The following 15 crystals that contain antimony were calculated with PBE in CP2K 2026.2, and the table reports their minimum optical phonon frequency, mean nearest-neighbour distance and maximum zone-centre phonon frequency without LO shift.

```
crystal,structure,min. optical phonon at Γ (cm⁻¹),mean nearest-neighbour distance (Å),"max. phonon at Γ, no LO shift (cm⁻¹)"
Ca3SbP,Pmm2,62,2.95,264.34
PdSb,NiAs type,83,2.81,183.01
Nb3Sb,Pm-3n,100,2.73,232.03
CdSnSbN,P3m1,50,2.36,501.11
Cd7Sb,P4/mmm,-26,3.19,107.65
GeSb2Se4,I-4m2,-133,2.85,128.89
VFeSb,half-Heusler,210,2.52,270.28
GaInSbN,Pmm2,-25,2.25,486.52
ZnSnSbP,Pmm2,-70,2.55,285.76
SrHfSb2Te2,P4mm,45,3.10,141.96
InAlSb2,P3m1,35,2.76,296.07
GaBSbAs,R3m,-79,2.29,689.18
Hf3Sb,P6_3/mmc,19,3.09,151.26
Al3SbAs2,Imm2,77,2.52,344.23
Ga4Sb3As,Amm2,-64,2.61,223.14
```

Crystals with a higher maximum zone-centre phonon frequency without LO shift tend to have a smaller mean nearest-neighbour distance, although the trend is not without exceptions. The trend does not hold for Ca3SbP and PdSb. Although the maximum zone-centre phonon frequency without LO shift of Ca3SbP is higher (264.34 cm⁻¹ compared with 183.01 cm⁻¹), its mean nearest-neighbour distance of 2.95 Å is larger than the 2.81 Å of PdSb. The mean nearest-neighbour distance is largest for Cd7Sb and smallest for GaInSbN, with values of 3.19 Å and 2.25 Å respectively. In the table of phonon frequencies, negative values denote imaginary frequencies. Where these appear, the structure is not stable in the form given.